For 13 crystals that contain scandium, the table gives band gap and formation energy. The values come from PBE calculations run in CP2K. The mean atomic mass is not a calculated result. It follows from the formula.

| crystal | structure | band gap (eV) | mean atomic mass (u) | formation energy (eV/atom) |
|---|---|---|---|---|
| Sc3BN4 | P3m1 | 1.8 | 25.2 | −1.2051 |
| YSc2AlN4 | R3m | 0.2 | 32.7 | −1.5948 |
| ScGa3N4 | Pm-3m | 0.0 | 38.8 | −0.4400 |
| La2YScO6 | P4/mmm | 1.8 | 50.8 | −3.1244 |
| Lu2ScAlO6 | P4/mmm | 2.7 | 51.8 | −2.9596 |
| La3ScO6 | R3 | 4.1 | 55.8 | −3.3270 |
| Sc3CuRu2 | P-3m1 | 0.0 | 66.8 | −0.5113 |
| Sc2AlAg5 | R-3m | 0.0 | 82.0 | −0.2597 |
| SrSc2HfGe2 | I4mm | 0.0 | 83.5 | −0.3789 |
| ScTaGe4 | F222 | 0.0 | 86.1 | −0.3106 |
| Lu2ScIn9 | P-3m1 | 0.0 | 119.0 | −0.3170 |
| ScHf5 | P-62m | 0.0 | 156.2 | −0.0083 |
| ScTa3Re2 | Imm2 | 0.0 | 160.0 | −0.1930 |

As a rule, the entries with a larger band gap are those with a lower formation energy. Compare Sc3BN4 with YSc2AlN4. Sc3BN4 has the larger band gap, 1.8 eV against 0.2 eV, and still its formation energy of −1.2051 eV/atom is higher than the −1.5948 eV/atom of YSc2AlN4. ScHf5 and La3ScO6 mark the two ends of the range in formation energy, with −0.0083 eV/atom and −3.3270 eV/atom.